Table of mean nearest-neighbour distance, Young's modulus and density for crystals of space group P4/mmm

Below are mean nearest-neighbour distance, Young's modulus and density of 11 crystals of space group P4/mmm, all computed with LDA using VASP.

| crystal | mean nearest-neighbour distance (Å) | Young's modulus (GPa) | density (g/cm³) |
|---|---|---|---|
| AgAu | 2.83 | 105.4 | 15.523 |
| BaCaHf2O6 | 2.19 | 246.6 | 7.724 |
| Al2CoRu | 2.49 | 305.9 | 7.384 |
| SrNbTeO2 | 2.37 | 117.6 | 6.016 |
| Ge2SeS | 2.71 | 128.3 | 5.347 |
| Ba2SeS | 3.19 | 65.2 | 4.918 |
| Ca2TiSnO6 | 2.09 | 254.9 | 4.791 |
| CsPbBrCl2 | 3.02 | 27.1 | 4.596 |
| Sc2AsP | 2.64 | 160.0 | 4.396 |
| ScAlN2 | 2.13 | 446.2 | 4.265 |
| K4SeS | 3.16 | 25.9 | 2.252 |

A larger mean nearest-neighbour distance mostly goes with a lower Young's modulus. Compared with BaCaHf2O6, Al2CoRu has a larger mean nearest-neighbour distance (2.49 Å, 2.19 Å) and still a higher Young's modulus (305.9 GPa, 246.6 GPa). Of all entries, Ba2SeS has the largest mean nearest-neighbour distance, at 3.19 Å, and Ca2TiSnO6 the smallest, at 2.09 Å. The mean nearest-neighbour distance of Ca2TiSnO6 (2.09 Å) is close to that of ScAlN2 (2.13 Å), while the Young's moduli differ clearly (254.9 GPa and 446.2 GPa).